# Table of elastic constant C33, bulk modulus and density for crystals of four elements

Using UPET with PET-OMat-S, elastic constant C33, bulk modulus and density were calculated for 17 crystals of four elements. The table gives the results.

```
crystal      structure  C33 (GPa)  bulk modulus (GPa)  density (g/cm³)
ZrHf4CN4           R3m        398                 240            12.13
TaCr2CN2          P3m1        820                 319             9.81
MnFeCo3Pd3        R-3m        308                 160             9.56
Hf2Ti2CrC5        R-3m        414                 231             8.68
CdPb2Te2Se       P-3m1         60                  43             7.61
ZrFePdSi2        I-4m2        302                 166             6.94
ZnHgTeSe           R3m         79                  41             6.51
Co2NiMo2Si4       P3m1        285                 176             6.40
Cd2Hg2TeS3        P3m1         81                  44             6.10
LaZnFeO4           R3m        173                 125             5.44
ZnCd3Te2Se2       P3m1         72                  40             5.40
Ca3Ag3AsP2         P-6        113                  64             5.16
Ba2CeCrS6       P4/mmm        118                  52             4.18
Cs2ZrFe3F12       R-3m         56                  31             3.76
Mg6TeSe4S         P3m1         75                  43             3.13
Y2MgSiS6         P-6m2         64                  55             3.04
Mg4CdTeS4          R3m         80                  48             3.03
```

Of all entries, ZrHf4CN4 has the highest density (12.13 g/cm³) and Mg4CdTeS4 the lowest (3.03 g/cm³). The elastic constant C33 mostly follows the density: the higher the one, the higher the other, with some exceptions. CdPb2Te2Se and Ba2CeCrS6 go against this: CdPb2Te2Se has the higher density (7.61 g/cm³ against 4.18 g/cm³), yet its elastic constant C33 is lower, 60 GPa against 118 GPa. Mean density: 10.21 g/cm³ for the 3 crystals that contain carbon, 5.45 g/cm³ for all others.